## The extinction coefficient at 589 nm and reflectance at 589 nm of crystals that contain germanium

For 6 crystals that contain germanium, the extinction coefficient at 589 nm and reflectance at 589 nm were calculated with LAK using VASP, and the results are collected in the table below.

| crystal | structure | extinction coefficient at 589 nm | reflectance at 589 nm (%) |
|---|---|---|---|
| ZnGeO3 | R3c | 0.00 | 12 |
| NiGe | Pnma | 3.28 | 55 |
| NiIrGe2 | Pmc2_1 | 2.62 | 48 |
| IrGe | Pnma | 1.97 | 42 |
| CdGeP2 | I-42d | 0.21 | 34 |
| MgGeP2 | I-42d | 0.00 | 27 |

The highest reflectance at 589 nm in the table belongs to NiGe, at 55 %, while the lowest is that of ZnGeO3, at 12 %. In most cases, a higher reflectance at 589 nm is accompanied by a higher extinction coefficient at 589 nm.